For 16 single layers, the mean nearest-neighbour distance and ionisation energy were computed with rev-vdW-DF2, using Quantum ESPRESSO. The results are given in the table.

| crystal | mean nearest-neighbour distance (Å) | ionisation energy (eV) |
|---|---|---|
| GeSnSb4Te8 | 3.02 | 4.927 |
| Sb2Te2Se | 2.97 | 5.342 |
| GeTe | 2.77 | 4.873 |
| CaCl2 | 2.74 | 8.355 |
| Sn2SeS | 2.68 | 4.573 |
| ZrSeS | 2.61 | 6.054 |
| GeSnSeS | 2.56 | 4.999 |
| Tl2O | 2.55 | 4.994 |
| WSe2 | 2.54 | 5.392 |
| GeSe | 2.54 | 4.683 |
| GeS | 2.42 | 5.140 |
| WS2 | 2.42 | 5.922 |
| GaS | 2.35 | 6.460 |
| BaSnF4 | 2.34 | 5.776 |
| BAs | 1.95 | 5.091 |
| GeC | 1.86 | 5.009 |

In this table there is no clear relation between the mean nearest-neighbour distance and the ionisation energy.